For 11 crystals that contain antimony, the table gives mean nearest-neighbour distance and density as calculated with PBE+D3(BJ) in VASP 6.6.1. Such calculations leave open whether all of these crystals can be made. Several exist only on paper.

| crystal | structure | mean nearest-neighbour distance (Å) | density (g/cm³) |
|---|---|---|---|
| BiSbSe2 | P3m1 | 2.886 | 7.1 |
| Sb4Te5Se | P-1 | 3.002 | 6.5 |
| In3Sb3Te5Se4 | Cm | 2.853 | 6.4 |
| Sb4Te4SeS | C2/m | 2.948 | 6.3 |
| AlSbTe3 | R3m | 2.864 | 6.2 |
| ScSb3Te3Se3 | Cm | 2.763 | 6.0 |
| Sb2Se3 | P-3m1 | 2.831 | 5.9 |
| Sb2TeS2 | R3m | 2.819 | 5.6 |
| SbP2 | P2_1/m | 2.407 | 5.2 |
| In3Sb3SeS8 | Cm | 2.623 | 5.0 |
| SbSBr | Pnma | 2.656 | 5.0 |

Of all entries, Sb4Te5Se has the largest mean nearest-neighbour distance (3.002 Å) and SbP2 the smallest (2.407 Å). Crystals with a larger mean nearest-neighbour distance mostly have a higher density as well. One exception is SbSBr. Its mean nearest-neighbour distance is larger than that of SbP2, 2.656 Å against 2.407 Å, but its density is lower, 5.0 g/cm³ against 5.2 g/cm³.